For 10 crystals that contain copper, this entry gives net spin moment per atom and density as obtained from PBEsol calculations in VASP.

| crystal | net moment per atom (μB) | density (g/cm³) |
|---|---|---|
| Ga4CdCuO8 (F-43m) | 0.07 | 6.30 |
| Fe2NiCu2 (Immm) | 1.09 | 8.89 |
| Al8Co3Cu3Rh2 (Pmm2) | 0.04 | 6.63 |
| AlCu2Mo (F-43m) | 0.26 | 7.82 |
| TiAlCu (Imma) | 0.30 | 5.38 |
| ZnCdCuO3 (P3m1) | 0.08 | 6.20 |
| Co3Cu (Cmmm) | 1.21 | 9.40 |
| Co2Cu (C2/m) | 1.04 | 9.40 |
| Co5Cu (C2/m) | 1.31 | 9.43 |
| CoCu3Ag (Imm2) | 0.31 | 9.66 |

The density and the net spin moment per atom mostly rise together in this table. Compared with TiAlCu, Al8Co3Cu3Rh2 has a higher density, 6.63 g/cm³ against 5.38 g/cm³. Even so, its net spin moment per atom of 0.04 μB is smaller than that of TiAlCu, 0.30 μB. A mean net spin moment per atom of 0.20 μB holds for the 3 crystals that contain aluminium. For the remaining crystals it is 0.73 μB. Some of these crystals exist only on paper, and calculations like these do not tell whether all of them can be made.